Crystals of two elements and their minimum optical phonon frequency, formation energy and maximum zone-centre phonon frequency without LO shift

The table below lists the minimum optical phonon frequency, formation energy and maximum zone-centre phonon frequency without LO shift of 10 crystals of two elements, all calculated with PET-OMat-S in UPET.

```
crystal   structure  min. optical phonon at Γ (cm⁻¹)  formation energy (eV/atom)  max. phonon at Γ, no LO shift (cm⁻¹)
SiC3           P3m1                            327.7                        0.44                                  1084
WAs2           C2/m                            123.6                       −0.06                                   294
FeAs4          C2/c                             65.3                       −0.11                                   290
TiZn3    Cu3Au type                            140.8                       −0.21                                   251
In2Co        P4/mmm                             73.0                        0.01                                   218
Cu3Ru         Fm-3m                            161.0                        0.32                                   218
CoSn2        I4/mcm                             96.1                       −0.07                                   214
Tl2Ru      I4_1/amd                            −27.0                        0.52                                   192
Ag5Pd3       I4/mmm                             72.3                       −0.07                                   182
NaPb5       P-42_1m                            −37.8                        0.04                                   158
```

If we compare the minimum optical phonon frequency with the maximum zone-centre phonon frequency without LO shift, we find that the two rise together for the most part. CoSn2 does not fit this tendency: its minimum optical phonon frequency is higher than that of FeAs4 (96.1 cm⁻¹ against 65.3 cm⁻¹), yet its maximum zone-centre phonon frequency without LO shift is lower (214 cm⁻¹ against 290 cm⁻¹). The highest minimum optical phonon frequency in the table belongs to SiC3, at 327.7 cm⁻¹, and the lowest to NaPb5, at −37.8 cm⁻¹.

In this table, a negative phonon frequency should be read as an imaginary frequency, and an imaginary frequency tells us that the structure is not stable in this form.